# Table of lattice parameter b and mean nearest-neighbour distance for crystals of space group Pbcn

The lattice parameter b and mean nearest-neighbour distance in this table rest on calculations with CHGNet 0.3.0+D3(BJ) in the chgnet package and cover 6 crystals of space group Pbcn.

```json
[
  {"crystal": "SiO2", "b (Å)": 5.051, "mean nearest-neighbour distance (Å)": 1.7715},
  {"crystal": "CO2", "b (Å)": 6.216, "mean nearest-neighbour distance (Å)": 1.1750},
  {"crystal": "In2O3", "b (Å)": 5.558, "mean nearest-neighbour distance (Å)": 2.1520},
  {"crystal": "SnO2", "b (Å)": 5.769, "mean nearest-neighbour distance (Å)": 2.0591},
  {"crystal": "TiO2", "b (Å)": 5.532, "mean nearest-neighbour distance (Å)": 1.8773},
  {"crystal": "GeO2", "b (Å)": 5.372, "mean nearest-neighbour distance (Å)": 1.8880}
]
```

The table reveals no clear link between the mean nearest-neighbour distance and the lattice parameter b. In the series CO2 1.1750 Å, SiO2 1.7715 Å, GeO2 1.8880 Å, SnO2 2.0591 Å, one element moves down its group of the periodic table, and the mean nearest-neighbour distance rises at each step.